The table below lists the formation energy, shear modulus and longitudinal speed of sound of 15 crystals of 5 elements, as calculated with MACE-MPA-0 in MACE 0.3.16. Unlike the other columns, the mean atomic mass is obtained from the formula alone and was not calculated.

| crystal | structure | formation energy (eV/atom) | mean atomic mass (u) | shear modulus (GPa) | longitudinal speed of sound (km/s) |
|---|---|---|---|---|---|
| Si2Ge3SnPbC | Pmm2 | 0.312 | 76 | 10.1 | 3.228 |
| MgZnCd2Te3Se | P1 | −0.636 | 97 | 14.8 | 3.430 |
| Mn2Fe2CoNiPt2 | Pc | 0.011 | 91 | 67.7 | 4.439 |
| Ba2LaCu2BiO7 | Pmm2 | −2.046 | 66 | 46.1 | 4.713 |
| PdPtIr2Si2Ge2 | Pm | −0.532 | 111 | 67.9 | 4.716 |
| La3YTa2Nb2O16 | C2 | −3.349 | 55 | 50.6 | 5.364 |
| ZrSi4Sn3S2O14 | Pm | −2.145 | 35 | 36.9 | 5.479 |
| BaSrHfNbO6 | Pmmm | −3.194 | 59 | 78.5 | 6.154 |
| Ta3Nb4VC6N2 | Cm | −0.389 | 67 | 84.0 | 6.451 |
| BaSrTiSnO6 | F-43m | −2.795 | 49 | 93.8 | 6.748 |
| ZrTaAl12WMo | Pmm2 | −0.329 | 55 | 91.2 | 6.774 |
| Y4Sc2AlInN8 | P1 | −1.379 | 44 | 96.5 | 7.101 |
| ZrHfSiSnO8 | Pmmm | −2.794 | 45 | 92.5 | 7.185 |
| HfSi2Ge2Sn3O16 | Pmm2 | −2.194 | 41 | 113.2 | 7.472 |
| Si2Ge2SN4O | Cm | −0.890 | 31 | 75.2 | 7.703 |

Crystals with a higher shear modulus are generally found to have a higher longitudinal speed of sound as well, although the trend is not followed in every case. Exceptions do occur. For BaSrTiSnO6, a shear modulus of 93.8 GPa is found together with a longitudinal speed of sound of 6.748 km/s, and for Si2Ge2SN4O, a shear modulus of 75.2 GPa together with a longitudinal speed of sound of 7.703 km/s. Thus BaSrTiSnO6 has the higher shear modulus, but its longitudinal speed of sound is lower. The highest longitudinal speed of sound in the table is found for Si2Ge2SN4O, at 7.703 km/s, and the lowest longitudinal speed of sound for Si2Ge3SnPbC, at 3.228 km/s.